Debye temperature, Poisson's ratio and formation energy of crystals that contain germanium

We used UPET 0.3.1 with PET-OMat-S to calculate the Debye temperature, Poisson's ratio and formation energy of 7 crystals that contain germanium. The table shows what came out.

```
crystal,elastic Debye temperature (K),Poisson's ratio,formation energy (eV/atom)
Fe3GeC2 (P6_3/mmc),354,0.400,0.179
PdIrGe2 (P2_1),238,0.387,-0.254
V2Co4Si3Ge (Amm2),392,0.379,-0.259
Ga4Co6GeSn3 (C2),321,0.327,-0.122
Ge3Sn3N8 (P-6),410,0.270,0.118
MnGeS2 (C2/m),362,0.258,-0.359
Mg2SiGeN4 (Pc),735,0.251,-0.928
```

- Looking at the formation energy, the two ends are Fe3GeC2 (0.179 eV/atom) and Mg2SiGeN4 (-0.928 eV/atom).
- When we compare the formation energy with the Poisson's ratio, we see that a higher formation energy usually comes with a higher Poisson's ratio.
- This does not hold for Ge3Sn3N8 and PdIrGe2, though: the formation energy of Ge3Sn3N8 is higher (0.118 eV/atom compared with -0.254 eV/atom), yet its Poisson's ratio is lower than that of PdIrGe2 (0.270 compared with 0.387).